The following table contains the maximum atomic spin moment, distance to the site's neighbours and change in volume per atom of 8 point defects in crystals that contain oxygen. None of the values are measured. They were obtained from calculations with r2SCAN in VASP 6.6.1.

| crystal | crystal structure | defect | max. spin moment of an atom (μB) | mean distance to neighbours (Å) | change in volume (%) |
|---|---|---|---|---|---|
| Mg5ZnO6 | C2/m | 10% Cu | 0.64 | 2.1238 | 0.33 |
| SrTiO3 | I4/mcm | 4.17% N | 0.46 | 1.9614 | 0.57 |
| SiO2 | C2/c | P-doped, cell of 24 atoms | 0.41 | 2.1675 | 11.06 |
| ZrGeO4 | I4_1/a | Sc-doped, cell of 24 atoms | 0.08 | 2.2305 | 0.11 |
| Zn2CdO3 | R3 | 4.17% N | 0.33 | 1.9779 | −0.17 |
| LuYTa2O8 | C2 | Ir-doped, cell of 24 atoms | 1.12 | 1.9334 | −0.07 |
| Ba2TaFeO6 | P4/mmm | 16.7% N | 3.37 | 1.8346 | −1.97 |
| GaBO3 | R-3c | Ge-doped, cell of 40 atoms | 0.38 | 2.0744 | 1.60 |

In this set, Sc-doped ZrGeO4 stands at the top in distance to the site's neighbours, with 2.2305 Å, and Ba2TaFeO6 with 16.7% N at the bottom, with 1.8346 Å. In general, the maximum atomic spin moment is smaller where the distance to the site's neighbours is larger, with some exceptions. The comparison of Mg5ZnO6 with 10% Cu with Zn2CdO3 with 4.17% N runs against this pattern. Although Mg5ZnO6 with 10% Cu has a larger distance to the site's neighbours (2.1238 Å versus 1.9779 Å), its maximum atomic spin moment of 0.64 μB is larger than that of Zn2CdO3 with 4.17% N (0.33 μB).